The table below lists the minimum direct gap and lattice parameter a of 9 crystals of space group P-1, calculated with PBEsol in the unnamed code.

```
crystal     minimum direct gap (eV)   a (Å)
Si4GeC                        0.449  6.2324
RuP3                          1.202  5.8589
RuP4                          1.312  4.6964
LuV4AgO12                     1.495  5.5645
TaVO5                         1.854  4.7632
LuNb4AgO12                    2.389  5.9108
LuTa4AgO12                    2.522  5.3297
LiGaMo2O8                     3.446  6.7202
CsKAs2F12                     5.407  5.0800
```

CsKAs2F12 has the largest minimum direct gap in the table, at 5.407 eV, and Si4GeC the smallest, at 0.449 eV. The lattice parameter a does not follow the minimum direct gap in any clear way here. In the series LuV4AgO12 1.495 eV, LuNb4AgO12 2.389 eV, LuTa4AgO12 2.522 eV, only one element changes, moving down its group, and the minimum direct gap goes up at every step.